We calculated the work function and density of states near the Fermi level of 6 films with (110) faces with PW91, using VASP. The results are given in the table. The crystal structures had been relaxed beforehand with PBEsol.

| crystal | crystal structure | film | work function (eV) | DOS within 0.2 eV of the Fermi level (states/eV per atom) |
|---|---|---|---|---|
| CoSi2(110) | fluorite | 15.0 Å | 4.9 | 0.5 |
| Nb2GaRh(110) | Pmmm | 9.3 Å | 4.7 | 0.7 |
| WSiGe(110) | I4mm | 4.6 Å | 4.5 | 0.9 |
| MgTi(110) | CsCl type | 11.8 Å | 4.0 | 1.5 |
| ScAg(110) | CsCl type | 4.8 Å | 3.6 | 1.3 |
| ZrHfN2(110) | P4/mmm | 6.8 Å | 2.2 | 0.4 |

In this set, the density of states near the Fermi level does not follow the work function in any clear way. The work function ranges from 2.2 eV for ZrHfN2(110) to 4.9 eV for CoSi2(110).